# Crystals of space group C2/m and their calculated band gaps

Calculations with TPSS in VASP give the band gaps listed below for 8 crystals of space group C2/m. All calculations use crystal structures that had previously been relaxed with PBE. Unlike the other columns, the mean atomic mass is not calculated but taken from the formula.

```
crystal,band gap (eV),mean atomic mass (u)
PbBi,0.000,208.09
Au,0.000,196.97
Hf3SnO8,2.737,65.18
Hf3GeO8,2.385,61.34
Hf3SiO8,2.847,57.63
NaZr2BiO6,3.448,51.04
Lu2Si2O7,5.070,47.10
Mg2ZnO3,2.916,27.00
```

The series Hf3SiO8 2.847 eV, Hf3GeO8 2.385 eV, Hf3SnO8 2.737 eV exchanges one element for the next member of its group, but the band gap does not change monotonically along it. The band gap broadly runs against the mean atomic mass: where the mean atomic mass is higher, the band gap is mostly smaller. An exception is found in Hf3SnO8 and Hf3GeO8: although the mean atomic mass of Hf3SnO8 is higher (65.18 u against 61.34 u), its band gap is larger than that of Hf3GeO8 (2.737 eV against 2.385 eV).